## Mean nearest-neighbour distance, density of states near the Fermi level and surface energy of films with (110) faces: calculated values

The table lists the mean nearest-neighbour distance, density of states near the Fermi level and surface energy of 16 films with (110) faces, calculated with PBEsol in Quantum ESPRESSO 7.5.

| crystal | crystal structure | film | mean nearest-neighbour distance (Å) | DOS within 0.2 eV of the Fermi level (states/eV per atom) | surface energy (J/m²) |
|---|---|---|---|---|---|
| BaMnAu2(110) | P4/mmm | 9.7 Å | 2.8616 | 0.67 | 0.5 |
| La(110) | fcc | 10.9 Å | 3.5348 | 1.52 | 0.9 |
| Li2GaPd(110) | F-43m | 10.6 Å | 2.5315 | 0.35 | 1.0 |
| ZrCrN2(110) | P4/mmm | 6.6 Å | 2.1293 | 0.30 | 1.3 |
| CoSi2(110) | P4/mmm | 5.7 Å | 2.2827 | 0.36 | 1.4 |
| WP2(110) | C2/m | 11.6 Å | 2.3689 | 0.47 | 1.6 |
| ZrHfN2(110) | P4/mmm | 6.8 Å | 2.2001 | 0.36 | 1.6 |
| Al4Ni3(110) | C2/m | 7.2 Å | 2.3592 | 0.48 | 1.7 |
| HfAlPd(110) | half-Heusler | 10.9 Å | 2.5860 | 1.20 | 1.7 |
| TaNbC2(110) | P4/mmm | 11.1 Å | 2.1668 | 0.35 | 1.8 |
| ZrTaCN(110) | P4/mmm | 4.5 Å | 2.1489 | 0.47 | 1.9 |
| TiTaVC3(110) | I4mm | 4.3 Å | 2.0574 | 0.46 | 1.9 |
| TiNbRu2(110) | P4/mmm | 6.5 Å | 2.6218 | 0.77 | 2.6 |
| ScN(110) | rock salt | 11.1 Å | 2.1526 | 0.07 | 3.0 |
| Nb2Mo3(110) | I4/mmm | 6.7 Å | 2.6692 | 1.09 | 3.0 |
| Nb2WMo2(110) | C2/m | 12.7 Å | 2.6515 | 0.78 | 3.2 |

- In general, a higher density of states near the Fermi level went together with a larger mean nearest-neighbour distance, although not in every case.
- Against this tendency, the density of states near the Fermi level of ZrTaCN(110) (0.47 states/eV per atom) exceeded that of Li2GaPd(110) (0.35 states/eV per atom), while the mean nearest-neighbour distance of ZrTaCN(110), at 2.1489 Å, was smaller than that of Li2GaPd(110), at 2.5315 Å.
- The trend was likewise not followed by HfAlPd(110) relative to BaMnAu2(110). The density of states near the Fermi level was 1.20 states/eV per atom for HfAlPd(110) and 0.67 states/eV per atom for BaMnAu2(110), while the mean nearest-neighbour distance was 2.5860 Å for HfAlPd(110) and 2.8616 Å for BaMnAu2(110), so a higher density of states near the Fermi level was paired with a mean nearest-neighbour distance that was smaller.
- Averaged over the 4 crystals that contain nitrogen, the density of states near the Fermi level was 0.30 states/eV per atom. The remaining crystals averaged 0.71 states/eV per atom.
- Among these crystals, the density of states near the Fermi level was highest for La(110), with 1.52 states/eV per atom, and lowest for ScN(110), with 0.07 states/eV per atom.